We report the shear modulus, band gap, formation energy and mean nearest-neighbour distance of 9 crystals that contain selenium. All values were computed with PBE+D3(BJ) in the unnamed plane-wave code. Calculations of this kind do not establish that each crystal can be made. Some of these crystals exist only on paper.

```
crystal            shear modulus (GPa)  band gap (eV)  formation energy (eV/atom)  mean nearest-neighbour distance (Å)
SeS5 (C2)                         9.58            1.5                     −0.0639                                 2.11
MoSeS (P3m1)                     43.03            0.2                     −0.8383                                 2.45
TaSn2SeS5 (Cm)                   20.31            0.0                     −0.6706                                 2.49
GeSn2Se3S3 (P31m)                21.35            0.5                     −0.3637                                 2.53
Hf3Se5S (P31m)                   26.75            0.4                     −1.3886                                 2.61
VSnSe4 (P-3m1)                   18.70            0.0                     −0.4392                                 2.61
GaIn3TeSe3 (Cm)                  15.05            0.3                     −0.4324                                 2.61
Zr2HfSe5S (Cm)                   26.75            0.2                     −1.3956                                 2.63
Hf2SnSe6 (P-3m1)                 23.46            0.3                     −1.0043                                 2.69
```

Crystals with a higher shear modulus tend to have a lower formation energy. The trend is not strict. The trend does not hold for GeSn2Se3S3 and VSnSe4. GeSn2Se3S3 has a shear modulus of 21.35 GPa, which is higher than the 18.70 GPa of VSnSe4. Its formation energy of −0.3637 eV/atom is still higher than the −0.4392 eV/atom of VSnSe4. Among these crystals, the shear modulus is highest for MoSeS (43.03 GPa). It is lowest for SeS5 (9.58 GPa).